This table contains 10 zinc-doped crystals that contain arsenic. Their change in volume per atom and distance to the site's neighbours were computed with r2SCAN in the unnamed plane-wave code.

```
crystal       crystal structure                      defect  change in volume (%)  mean distance to neighbours (Å)
HfMoAs4                      Cm  Zn-doped, cell of 36 atoms                −0.036                            2.923
Ga2In3As5                   R3m  Zn-doped, cell of 30 atoms                −1.896                            2.446
Ga4AsP3                    Amm2  Zn-doped, cell of 32 atoms                −0.233                            2.384
GaInAs2                    P3m1  Zn-doped, cell of 32 atoms                −1.847                            2.441
CdGeAs2                   I-42d  Zn-doped, cell of 40 atoms                −1.085                            2.498
Ga4In2As3P3                  P1  Zn-doped, cell of 36 atoms                −1.489                            2.427
Al5Ga2Sb2As5                R3m  Zn-doped, cell of 42 atoms                −0.297                            2.517
Ga2In6As7P                   Pm  Zn-doped, cell of 32 atoms                −0.243                            2.469
Ga2In2Sb3As                 R3m  Zn-doped, cell of 32 atoms                −1.968                            2.613
GaInAsP                      Cm  Zn-doped, cell of 36 atoms                −1.623                            2.388
```

Among the crystals listed, Zn-doped HfMoAs4 has the largest distance to the site's neighbours, at 2.923 Å, and Zn-doped Ga4AsP3 the smallest, at 2.384 Å. The change in volume per atom shows no clear dependence on the distance to the site's neighbours among these crystals. Although the distance to the site's neighbours is almost equal for Zn-doped CdGeAs2 (2.498 Å) and Zn-doped Al5Ga2Sb2As5 (2.517 Å), the change in volume per atom differs markedly, being −1.085 % and −0.297 % respectively. Averaged over the 4 crystals that contain phosphorus, the distance to the site's neighbours is 2.417 Å, compared with 2.573 Å for the rest of the table.